# Mean nearest-neighbour distance, formation energy and minimum direct gap of crystals of three elements

I run vdW-DF3-opt2 calculations in Quantum ESPRESSO for 15 crystals of three elements, and the table shows the resulting mean nearest-neighbour distance, formation energy and minimum direct gap. Unlike the other columns, the mean atomic mass follows directly from the formula.

```
crystal,structure,mean nearest-neighbour distance (Å),formation energy (eV/atom),mean atomic mass (u),minimum direct gap (eV)
ZrSi5N8,I-4,1.765,-1.1244,25,3.361
KGaS2,I-42d,2.500,-1.1203,43,2.372
NaGaS2,I-42d,2.410,-1.0471,39,2.440
Si5GeN8,I-4,1.756,-0.9907,23,3.632
Si5SnN8,I-4,1.763,-0.8812,27,3.335
Zn2HgS3,Imm2,2.367,-0.6746,71,0.803
GaCuS2,I-42d,2.291,-0.6730,49,0.665
AgGaS2,I-42d,2.360,-0.5841,60,0.842
Pb3Te2Se,P-3m1,3.171,-0.4487,159,0.614
AlGeTe3,P-31m,2.615,-0.2315,96,0.955
HfSiC2,Pmc2_1,1.953,-0.1903,58,0.438
TiSiC2,Pmc2_1,1.914,-0.1840,25,0.765
Ge3Te2Se,P3m1,2.791,-0.1565,92,0.636
MgH6C2,P2_1/c,1.230,-0.1119,6,3.486
HgH6C2,P2_1/c,1.218,-0.0182,26,4.127
```

The mean nearest-neighbour distance ranges from 1.218 Å for HgH6C2 up to 3.171 Å for Pb3Te2Se. I see a tendency for the mean atomic mass to be higher in crystals whose mean nearest-neighbour distance is larger. Against this tendency, KGaS2 has a larger mean nearest-neighbour distance than AgGaS2 (2.500 Å against 2.360 Å) and yet a lower mean atomic mass (43 u against 60 u).